# Comparison of crystals of space group P-3m1 that contain tellurium by volume per atom and net spin moment per atom

The table lists volume per atom and net spin moment per atom for 13 crystals of space group P-3m1 that contain tellurium, calculated with PBEsol in VASP 6.6.1.

```
crystal   volume per atom (Å³)  net moment per atom (μB)
Nd2TeS2                 26.770                       1.2
CaMn2Te3                25.575                       1.6
MgMnTe2                 24.577                       1.2
CrAuTe2                 22.554                       0.8
LiTiTe2                 22.305                       0.1
LiCrTe2                 22.157                       0.8
CrCuTe2                 20.481                       0.8
Mn3Te2Se                20.449                       2.1
Nd2TeO2                 20.075                       1.2
CrNiTe2                 18.909                       0.7
MnFeTe2                 18.694                       1.2
Ho2TeO2                 18.546                       1.5
MnCoTe2                 18.376                       0.7
```

The net spin moment per atom and the volume per atom show no clear relation here. Of all entries, MnCoTe2 shows the smallest volume per atom, 18.376 Å³, and Nd2TeS2 the largest volume per atom, 26.770 Å³.